### Tabulated ionisation energy, electron affinity and mean nearest-neighbour distance for films that contain nitrogen

Here we turn to 7 films that contain nitrogen. Their ionisation energy, electron affinity and mean nearest-neighbour distance, as listed in the table, come from calculations with PBEsol performed in Quantum ESPRESSO.

```
crystal            crystal structure                    film  ionisation energy (eV)  electron affinity (eV)  mean nearest-neighbour distance (Å)
GaIn2N3(11-20)                  P3m1                   6.8 Å                   5.370                    4.62                               1.9907
YAl2InN4(11-20)                  R3m                   6.3 Å                   4.297                    3.76                               2.0149
YSc4N5(100)                     C2/m                   9.3 Å                   3.816                    3.21                               2.0877
TaNO(100)                     P2_1/c                   4.9 Å                   6.643                    5.54                               1.9538
ScInN2(110)                   P4/mmm                   4.6 Å                   3.843                    3.79                               2.1794
Al3GaIn2N6(10-10)                  –  9 Å, In at the surface                   5.205                    4.01                               1.9307
BN(11-20)                   wurtzite                   5.1 Å                   6.617                    2.77                               1.4626
```

The largest mean nearest-neighbour distance in the table, 2.1794 Å, belongs to ScInN2(110), whereas BN(11-20) has the smallest, 1.4626 Å. Broadly speaking, ionisation energy and mean nearest-neighbour distance move in opposite directions: the crystals whose ionisation energy is higher mostly show a smaller mean nearest-neighbour distance. The tendency is not without exceptions. Thus GaIn2N3(11-20) has a higher ionisation energy than Al3GaIn2N6(10-10) (5.370 eV against 5.205 eV), yet its mean nearest-neighbour distance is larger: 1.9907 Å compared with 1.9307 Å. A close match in ionisation energy does not guarantee a similar mean nearest-neighbour distance. For TaNO(100) and BN(11-20), the ionisation energy is 6.643 eV and 6.617 eV, whereas the mean nearest-neighbour distance is 1.9538 Å and 1.4626 Å.